**Crystals of space group Pm and their calculated density, net spin moment per atom and mean nearest-neighbour distance**

The following table gives calculated values of density, net spin moment per atom and mean nearest-neighbour distance for 6 crystals of space group Pm. The calculations were carried out in VASP 6.6.1 at the PBE+D3(BJ) level.

| crystal | density (g/cm³) | net moment per atom (μB) | mean nearest-neighbour distance (Å) |
|---|---|---|---|
| TiVTe2Se2 | 6.4 | 0.2 | 2.570 |
| V4Te2Se3S3 | 5.7 | 0.3 | 2.430 |
| ScVAs3I3 | 5.3 | 0.3 | 2.630 |
| ZrVSe2S2 | 5.0 | 0.2 | 2.456 |
| NbVS4 | 4.3 | 0.2 | 2.382 |
| VInP2Cl2 | 4.1 | 0.3 | 2.429 |

A general tendency emerges from the data, in that a larger mean nearest-neighbour distance is usually found in crystals with a higher density. One pair that departs from this trend is TiVTe2Se2 and ScVAs3I3. Although the density of TiVTe2Se2 is higher (6.4 g/cm³ compared with 5.3 g/cm³), its mean nearest-neighbour distance of 2.570 Å is smaller than the 2.630 Å found for ScVAs3I3. The 3 crystals that contain selenium have a mean density of 5.7 g/cm³, while the remaining crystals average 4.6 g/cm³.